**Zirconium vacancies in crystals that contain nitrogen: maximum shift of a host atom and outward shift of the neighbours**

We calculated the maximum shift of a host atom and outward shift of the neighbours of 12 zirconium vacancies in crystals that contain nitrogen with PBEsol, using the unnamed code. The table collects the results.

```
crystal,crystal structure,defect,max. shift of a host atom (Å),mean outward shift of neighbours (Å)
Zr2CN,Pmmm,"Zr vacancy (next to 2 C and 4 N), +3% biaxial strain in the (100) plane, cell of 31 atoms",0.15,0.132
Zr3Hf2N5,C2/m,"Zr vacancy (site 1 of 2), cell of 29 atoms",0.11,0.076
Zr3TiNb2N6,Cm,"Zr vacancy (site 3 of 3), cell of 23 atoms",0.12,0.066
Zr3HfNb2N6,P-6m2,"Zr vacancy (site 1 of 2), cell of 47 atoms",0.07,0.061
ZrN,rock salt,"Zr vacancy, cell of 31 atoms",0.06,0.060
Zr2HfTi2N5,Cm,"Zr vacancy (site 2 of 2), cell of 29 atoms",0.18,0.056
ZrHfN2,P4/mmm,"Zr vacancy, +1% biaxial strain in the (001) plane, cell of 31 atoms",0.06,0.048
ZrCr2N3,I4/mmm,"Zr vacancy, cell of 23 atoms",0.22,0.047
ZrTiN,Cmmm,"Zr vacancy, cell of 23 atoms",0.07,0.033
ZrTi4N5,R-3m,"Zr vacancy, cell of 39 atoms",0.07,0.028
Zr2TaNb5N5,Pmm2,"Zr vacancy (5-fold site), cell of 25 atoms",0.11,-0.009
ZrSi4GeN8,C2/m,"Zr vacancy, cell of 55 atoms",0.19,-0.051
```

The outward shift of the neighbours ranges from -0.051 Å for the Zr vacancy in ZrSi4GeN8 up to 0.132 Å for the Zr vacancy in Zr2CN. Sorting by outward shift of the neighbours does not bring the maximum shift of a host atom into any clear order.